## Crystals that contain titanium: calculated density of states near the Fermi level and Fermi velocity

For 8 crystals that contain titanium, the table gives the density of states near the Fermi level and Fermi velocity as we calculate them with MS2, using GPAW. We relax the crystal structures with r2SCAN before these calculations. We add the mean atomic mass from the formula. It is not a result of the calculations.

```
crystal  structure  DOS within 0.2 eV of the Fermi level (states/eV per atom)  mean atomic mass (u)  mean Fermi velocity (×10⁵ m/s)
TiAl        P4/mmm                                                        0.8                 37.42                            4.01
TiTaRu2     P4/mmm                                                        0.7                107.74                            3.14
TiNbRu2     P4/mmm                                                        0.7                 85.73                            3.44
TiSi          Cmmm                                                        0.5                 37.98                            4.76
TiVCN          R3m                                                        0.4                 31.21                            4.39
TiGe     NiAs type                                                        0.4                 60.25                            3.89
TiWSi2        Pmm2                                                        0.4                 71.97                            6.16
TiNbC2        R-3m                                                        0.3                 41.20                            6.45
```

The Fermi velocity is highest for TiNbC2, at 6.45 ×10⁵ m/s, and lowest for TiTaRu2, at 3.14 ×10⁵ m/s. The Fermi velocity tends to fall as the density of states near the Fermi level rises: where the density of states near the Fermi level is higher, the Fermi velocity is mostly lower. The tendency does not hold for TiSi and TiGe. Although TiSi has the higher density of states near the Fermi level of the two, 0.5 states/eV per atom against 0.4 states/eV per atom, its Fermi velocity of 4.76 ×10⁵ m/s is higher than the 3.89 ×10⁵ m/s of TiGe.